How lithium vacancies in crystals that contain oxygen compare in defect formation energy, maximum shift of a host atom and outward shift of the neighbours

For 8 lithium vacancies in crystals that contain oxygen, we calculated the defect formation energy, maximum shift of a host atom and outward shift of the neighbours. The calculations used SevenNet-l3i5 and were carried out in SevenNet.

| crystal | crystal structure | defect | defect formation energy (eV) | max. shift of a host atom (Å) | mean outward shift of neighbours (Å) |
|---|---|---|---|---|---|
| Li4GeO4 | Cmcm | Li vacancy (site 1 of 2), cell of 35 atoms | 3.67 | 1.2 | 0.10 |
| Li16Nb2N8O | R-3 | Li vacancy (next to 6 Li and 4 N), cell of 26 atoms | 1.94 | 0.2 | −0.08 |
| NaLiTaNbO6 | R3 | Li vacancy, cell of 39 atoms | 4.57 | 0.2 | 0.10 |
| NaLiNb2O6 | R3 | Li vacancy, cell of 39 atoms | 4.51 | 0.2 | 0.13 |
| LiNbO3 | R3c | Li vacancy, cell of 39 atoms | 4.72 | 0.1 | 0.11 |
| Li6SbAsO8 | P2 | Li vacancy (site 4 of 6), cell of 31 atoms | 3.97 | 0.1 | 0.08 |
| Li3TaO4 | I-43m | Li vacancy, cell of 31 atoms | 4.22 | 0.1 | 0.08 |
| LiAlO2 | R-3m | Li vacancy, cell of 63 atoms | 4.01 | 0.1 | 0.05 |

Crystals with a higher defect formation energy tend to have a larger outward shift of the neighbours as well. Compare the Li vacancy in Li3TaO4 with the Li vacancy in Li4GeO4. The defect formation energy is 4.22 eV for the Li vacancy in Li3TaO4 and 3.67 eV for the Li vacancy in Li4GeO4. The outward shift of the neighbours is 0.08 Å for the Li vacancy in Li3TaO4 and 0.10 Å for the Li vacancy in Li4GeO4. So the Li vacancy in Li3TaO4 has the higher defect formation energy but the smaller outward shift of the neighbours. Of all the crystals here, the Li vacancy in LiNbO3 has the highest defect formation energy, at 4.72 eV. The Li vacancy in Li16Nb2N8O has the lowest, at 1.94 eV.

All defects here are neutral. Their energies assume that atoms are exchanged with the pure elements.